For 7 crystals of space group I4/mmm, the basal-plane product of resistivity and mean free path, mean nearest-neighbour distance and c-axis Drude plasma energy given below were calculated with r2SCAN using the unnamed plane-wave code.

```
crystal   basal-plane product of resistivity and mean free path (×10⁻¹⁶ Ω m²)  mean nearest-neighbour distance (Å)  c-axis Drude plasma energy (eV)
NiCu2Pt                                                                   6.6                                2.577                              5.4
LaPt2B2C                                                                 14.1                                1.961                              5.3
LiCu2P2                                                                  17.6                                2.373                              5.0
Ti3CN2                                                                    7.3                                2.116                              4.9
HfAl3                                                                    14.9                                2.771                              4.8
TiMo2                                                                     6.3                                2.694                              4.4
LiHf2                                                                    17.3                                3.028                              3.4
```

Among these crystals the mean nearest-neighbour distance is largest for LiHf2 (3.028 Å) and smallest for LaPt2B2C (1.961 Å). Crystals with a higher c-axis Drude plasma energy generally have a smaller mean nearest-neighbour distance. Although the c-axis Drude plasma energy of NiCu2Pt is higher than that of Ti3CN2 (5.4 eV against 4.9 eV), its mean nearest-neighbour distance is larger (2.577 Å against 2.116 Å).